Here are 12 films with (010) faces, each with its surface energy and ionisation energy as calculated by r2SCAN. The calculations were run in VASP.

| crystal | crystal structure | film | surface energy (J/m²) | ionisation energy (eV) |
|---|---|---|---|---|
| AlInBSb3(010) | Cm | 4.2 Å | 0.44 | 5.097 |
| Cd3SeS2(010) | Imm2 | 12.6 Å | 0.45 | 6.034 |
| In3Sb2As(010) | Imm2 | 6.8 Å | 0.49 | 4.972 |
| LiCoF4(010) | P2_1/c | 7.2 Å | 0.63 | 8.449 |
| AlB3P2N2(010) | Cm | 6.1 Å | 0.64 | 4.979 |
| Al4GaSb4As(010) | Cm | 8.7 Å | 0.65 | 5.137 |
| CaH2(010) | Pnma | 8.9 Å | 0.73 | 4.691 |
| SrCaZn4P4(010) | C2/m | 4.0 Å | 0.75 | 4.436 |
| Al3AsPN(010) | Imm2 | 7.4 Å | 0.83 | 4.900 |
| Y2Si2O7(010) | P2_1/c | 10.8 Å | 1.18 | 6.687 |
| Ca2PbO4(010) | Pbam | 9.7 Å | 1.22 | 5.316 |
| AlGaIn4N6(010) | Cm | 15.3 Å | 1.67 | 5.297 |

The surface energy ranges from 0.44 J/m² for AlInBSb3(010) up to 1.67 J/m² for AlGaIn4N6(010). Among these crystals, no consistent link between the surface energy and the ionisation energy stands out. Of the crystals in the table, 3 contain antimony. Their mean surface energy is 0.53 J/m², against 0.90 J/m² for the others.